Elastic constant C44 and shear modulus for a set of crystals that contain aluminium

Listed here are the elastic constant C44 and shear modulus of 15 crystals that contain aluminium, as obtained from PBE calculations run in the unnamed plane-wave code.

```
crystal	structure	C44 (GPa)	shear modulus (GPa)
AlGa2As3	I-4m2	51	40.5
Ba4TaNbAl2O12	I4/mmm	117	102.3
GaAlSb2	P-4m2	36	29.2
AlCo2W	P4/mmm	172	138.6
AlGa5As6	R3	33	39.9
Y2ScAlN4	P-42m	53	37.8
Al2TeC	R3m	23	38.5
GaAlP2	P-4m2	62	48.9
AlCuAg	I4mm	71	31.2
AlSb	zinc blende	37	28.9
Al2O3	R-3c	131	145.7
AlIn2Sb2P	P3m1	22	24.4
Y2Al8Co	P4/mmm	64	66.9
AlBSb2	R3m	36	40.4
AlGa2Sb2As	P3m1	28	30.5
```

In most cases, the crystals with a higher elastic constant C44 are also those with a higher shear modulus. One exception is AlSb. Its elastic constant C44 is higher than that of Al2TeC (37 GPa against 23 GPa), and still its shear modulus, at 28.9 GPa, is lower than that of Al2TeC, at 38.5 GPa. The 5 crystals that contain antimony have a mean shear modulus of 30.7 GPa. For the others, the mean is 69.0 GPa.